We consider 10 crystals of three elements. Their density of states near the Fermi level, formation energy and volume per atom, given in the table, are results of PBEsol calculations carried out in VASP. The mean atomic mass requires no calculation of the kind described above, since it is fixed by the formula.

| crystal | structure | mean atomic mass (u) | DOS within 0.2 eV of the Fermi level (states/eV per atom) | formation energy (eV/atom) | volume per atom (Å³) |
|---|---|---|---|---|---|
| AuSn2Pb2 | Ccc2 | 169.8 | 0.49 | −0.07 | 26.636 |
| NiPdSn8 | C222 | 111.5 | 0.34 | −0.23 | 22.883 |
| V2SbTe | P-6m2 | 87.8 | 0.78 | −0.08 | 20.064 |
| CaCuP | P6_3/mmc | 44.9 | 0.16 | −0.90 | 17.896 |
| Ni3Ag3Bi2 | Pm | 114.7 | 0.56 | 0.16 | 16.962 |
| ZrTiSi2 | P2_1/m | 48.8 | 0.29 | −0.91 | 15.993 |
| TiGa5Cu2 | I4/mmm | 65.4 | 0.29 | −0.22 | 14.184 |
| Al5CoRh4 | P4/m | 60.5 | 0.30 | −0.99 | 12.777 |
| Hf3NbC4 | Pm-3m | 84.6 | 0.20 | −0.94 | 11.866 |
| Ru6CN2 | P312 | 71.8 | 0.93 | 0.28 | 11.143 |

In most cases, the crystals whose density of states near the Fermi level is higher are also those whose formation energy is higher. One exception is Al5CoRh4. Its density of states near the Fermi level of 0.30 states/eV per atom exceeds the 0.16 states/eV per atom of CaCuP, while its formation energy, at −0.99 eV/atom, is lower than that of CaCuP, at −0.90 eV/atom. Among these crystals, Ru6CN2 has the highest formation energy and Al5CoRh4 the lowest.